Values of shear modulus and volume per atom are given for 17 crystals that contain nitrogen. All were calculated with SevenNet-0+D3(BJ) in SevenNet.

| crystal | shear modulus (GPa) | volume per atom (Å³) |
|---|---|---|
| Hf4SN4O (Cm) | 16 | 19.9 |
| Y2InN3 (Immm) | 76 | 14.0 |
| AlGa3In2N6 (P3m1) | 73 | 12.7 |
| ScGa6InN8 (R-3m) | 84 | 10.1 |
| ScAlGaN3 (Cc) | 68 | 11.9 |
| ZrSi5N8 (F-43m) | 88 | 9.3 |
| Al2GaB3N6 (Cm) | 112 | 8.2 |
| Sc4AlN5 (R-3m) | 117 | 10.5 |
| Sc5AlN6 (C2/m) | 117 | 10.7 |
| HfTiN2Cl2 (Pmm2) | 26 | 17.8 |
| Sc3AlIn2N6 (C2/m) | 93 | 11.2 |
| Ca2NF (P-3m1) | 22 | 15.5 |
| Sc6GaN7 (Immm) | 119 | 10.9 |
| ScInN2 (I4_1/amd) | 92 | 12.0 |
| YScInN3 (Cmcm) | 87 | 12.9 |
| YSc4AlN6 (Cm) | 111 | 11.3 |
| Y6ScInN8 (R-3m) | 83 | 13.9 |

The highest shear modulus in the table belongs to Sc6GaN7 (119 GPa), the lowest shear modulus to Hf4SN4O (16 GPa). Crystals with a higher shear modulus tend to have a smaller volume per atom. An exception is YSc4AlN6: its shear modulus is higher than that of ScGa6InN8 (111 GPa against 84 GPa), but its volume per atom is larger (11.3 Å³ against 10.1 Å³). The 10 crystals that contain scandium have a mean shear modulus of 97 GPa, the remaining ones a mean of 59 GPa.